## Calculated substitution energy and distance to the site's neighbours for tungsten-doped crystals

We consider 14 tungsten-doped crystals. Their substitution energy and distance to the site's neighbours were computed in VASP 6.6.1 at the PBE+D3(BJ) level and are listed below.

| crystal | crystal structure | defect | substitution energy (eV) | mean distance to neighbours (Å) |
|---|---|---|---|---|
| MoTeSe | P-6m2 | W-doped, cell of 24 atoms | 0.6 | 2.71 |
| MoTeS | P6_3mc | W-doped, cell of 24 atoms | 0.4 | 2.57 |
| Mo2Se3S | P3m1 | W-doped, cell of 24 atoms | 0.4 | 2.53 |
| NbMoSe4 | P-6m2 | W-doped, cell of 24 atoms | 0.4 | 2.54 |
| TaMoSe4 | P-6m2 | W-doped, −0.75% biaxial strain in the (0001) plane, cell of 24 atoms | 0.4 | 2.54 |
| Mo4Se3S5 | P3m1 | W-doped, cell of 36 atoms | 0.3 | 2.46 |
| NbMoSe2S2 | P3m1 | W-doped, cell of 24 atoms | 0.3 | 2.48 |
| Mo2SeS3 | C2/m | W-doped, cell of 24 atoms | 0.2 | 2.44 |
| TaMoTe2S2 | P-6m2 | W-doped, cell of 24 atoms | 0.2 | 2.43 |
| VMoS4 | P-6m2 | W-doped, cell of 24 atoms | 0.2 | 2.40 |
| MoS2 | P6_3/mmc | W-doped, cell of 24 atoms | 0.2 | 2.40 |
| TaMoS4 | P-6m2 | W-doped, cell of 24 atoms | 0.2 | 2.41 |
| VMo3S8 | Imm2 | W-doped, cell of 24 atoms | 0.2 | 2.39 |
| ReSnSeS3 | P3m1 | W-doped, cell of 24 atoms | −1.0 | 2.45 |

Of all entries, W-doped MoTeSe has the largest distance to the site's neighbours (2.71 Å). At the other end stands W-doped VMo3S8, with 2.39 Å. The distance to the site's neighbours and the substitution energy tend to rise together. Where the distance to the site's neighbours is larger, the substitution energy is mostly higher too. Compare W-doped ReSnSeS3 and W-doped VMoS4. The distance to the site's neighbours of W-doped ReSnSeS3 is larger, at 2.45 Å against 2.40 Å. Yet its substitution energy is lower: −1.0 eV against 0.2 eV. Take W-doped Mo4Se3S5, with a distance to the site's neighbours of 2.46 Å, and W-doped ReSnSeS3, with 2.45 Å. The two are close. The substitution energy, at 0.3 eV and −1.0 eV, is not. Of the crystals listed, 11 contain sulfur. Their mean distance to the site's neighbours is 2.45 Å. The mean for the remainder is 2.60 Å. All defects considered here are neutral. Energies are given for atoms exchanged with the pure elements.